# Calculated lattice parameter c, formation energy, volume per atom and band gap of crystals of space group P3m1 that contain fluorine

Using GPAW, the lattice parameter c, formation energy, volume per atom and band gap of 8 crystals of space group P3m1 that contain fluorine were calculated with PBEsol. The results are tabulated below.

```
crystal   c (Å)  formation energy (eV/atom)  volume per atom (Å³)  band gap (eV)
CsRbZrF6  4.887                     -3.4280                  18.3           7.08
RbKGeF6   4.762                     -2.7743                  15.1           5.97
CsHfTlF6  4.887                     -3.1479                  18.2           5.78
CsRbSnF6  4.911                     -2.7733                  18.0           5.56
CsKSnF6   4.854                     -2.7577                  17.5           5.51
CsTlSnF6  5.180                     -2.4996                  18.9           4.85
CsTiTlF6  5.111                     -2.9936                  17.8           4.07
Hg2AsF    6.354                     -0.3775                  22.8           0.00
```

- Crystals with a larger band gap mostly have a smaller lattice parameter c.
- Not all crystals follow this pattern. For CsRbZrF6, the band gap is 7.08 eV and thus larger than the 5.51 eV of CsKSnF6, while the lattice parameter c of CsRbZrF6 (4.887 Å) is larger than that of CsKSnF6 (4.854 Å).
- At the top of the range in band gap stands CsRbZrF6 with 7.08 eV. At the bottom stands Hg2AsF with 0.00 eV.
- Averaged over the 3 crystals that contain rubidium, the band gap is 6.20 eV. The remaining crystals average 4.04 eV.